Table of minimum direct gap and volume per atom for crystals that contain zinc

The table holds calculated minimum direct gap and volume per atom. It covers 8 crystals that contain zinc. The method is MS-PBEl, and the program is VASP.

```
crystal     structure  minimum direct gap (eV)  volume per atom (Å³)
ZnS          wurtzite                      2.6                  20.0
ScZnGaO4          R3m                      2.6                  11.6
ZnS       zinc blende                      2.5                  20.2
ZnCd3S4         P-43m                      1.6                  24.5
MgZn4Te5        I-4m2                      1.6                  30.0
MgZn4O5         I-4m2                      1.2                  12.2
ZnCd3Se4        P-43m                      1.0                  27.9
ZnCd3Te4        P-43m                      1.0                  33.8
```

A larger volume per atom tends to go with a smaller minimum direct gap. Compare ZnS (zinc blende) with MgZn4O5. The volume per atom of ZnS (zinc blende), 20.2 Å³, is larger than the 12.2 Å³ of MgZn4O5. The minimum direct gap of ZnS (zinc blende), 2.5 eV, is larger than the 1.2 eV of MgZn4O5. This goes against the tendency. The series ZnCd3S4 24.5 Å³, ZnCd3Se4 27.9 Å³, ZnCd3Te4 33.8 Å³ replaces one element by the next one down its group. Each step raises the volume per atom.